The table below lists the mean nearest-neighbour distance and work function of 12 films that contain tin, all calculated with PBEsol in GPAW.

```
crystal           crystal structure                               film  mean nearest-neighbour distance (Å)  work function (eV)
Li5Sn2(0001)                   R-3m                             19.8 Å                               2.8104               3.538
Hf4ZnSn(010)                   C2/m                              5.4 Å                               2.8818               3.656
BaZn2Sn2(100)                P4/nmm                              7.1 Å                               2.8805               3.904
Li2AgSn2(001)                     –            10 Å, Li at the surface                               2.7249               3.960
AuPdSn8(010)                   C222                             11.6 Å                               2.7670               4.103
LuAuSn(110)            half-Heusler                              7.0 Å                               2.8192               4.220
Si2Sn(110)                   I4/mmm                              9.4 Å                               2.6416               4.339
LiCdAgSn2(001)                    –            10 Å, Cd at the surface                               2.7654               4.392
SnC(001)                       Pnnm                              5.3 Å                               1.8039               4.444
InCu2Au2Sn(100)                I4mm                              8.0 Å                               2.6400               4.609
Pd3Sn(111)               Cu3Au type                              9.2 Å                               2.7747               4.845
Ge3Sn3Br2(10-10)                  –  11 Å, H-capped, Br at the surface                               2.4912               5.470
```

Of the crystals in the table, Hf4ZnSn(010) has the largest mean nearest-neighbour distance, 2.8818 Å, and SnC(001) has the smallest, 1.8039 Å. In most cases, the crystal with the larger mean nearest-neighbour distance has the smaller work function. A counterexample is found in Pd3Sn(111) and Si2Sn(110): 2.7747 Å against 2.6416 Å in mean nearest-neighbour distance, so Pd3Sn(111) has the larger mean nearest-neighbour distance, but 4.845 eV against 4.339 eV in work function, so its work function is larger. Although Li5Sn2(0001) and Pd3Sn(111) agree closely in mean nearest-neighbour distance (2.8104 Å and 2.7747 Å), the work function of Li5Sn2(0001) is 3.538 eV and that of Pd3Sn(111) is 4.845 eV.